# Calculated band gaps of crystals of space group C2/m

Listed here are band gaps for 8 crystals of space group C2/m. They were obtained from calculations with the unnamed code at the HSE06 level. Structures were taken from a prior relaxation with PBEsol. Mean atomic masses in the table are derived from the formulae, not from the calculations.

```
crystal,mean atomic mass (u),band gap (eV)
Sc5InN6,35.3,1.4
Sc5GaN6,31.5,1.3
B2SbN3,30.9,1.2
Sc5AlN6,28.0,1.1
FeCo3Si2,48.1,0.0
Ti3Co4Ag,60.9,0.0
Mn2CrS3,43.0,0.0
Cr2CoSe4,68.4,0.0
```

- A higher mean atomic mass mostly goes with a smaller band gap in this set.
- Sc5InN6 and Sc5AlN6 do not follow this tendency. Sc5InN6 has the higher mean atomic mass (35.3 u against 28.0 u), but its band gap (1.4 eV) is larger than that of Sc5AlN6 (1.1 eV).
- In the series Sc5AlN6 1.1 eV, Sc5GaN6 1.3 eV, Sc5InN6 1.4 eV, where one element is replaced by the next heavier member of its group, the band gap rises monotonically.
- Splitting the table by whether the crystals contain nitrogen gives mean band gaps of 1.2 eV for those 4 crystals and 0.0 eV for the others.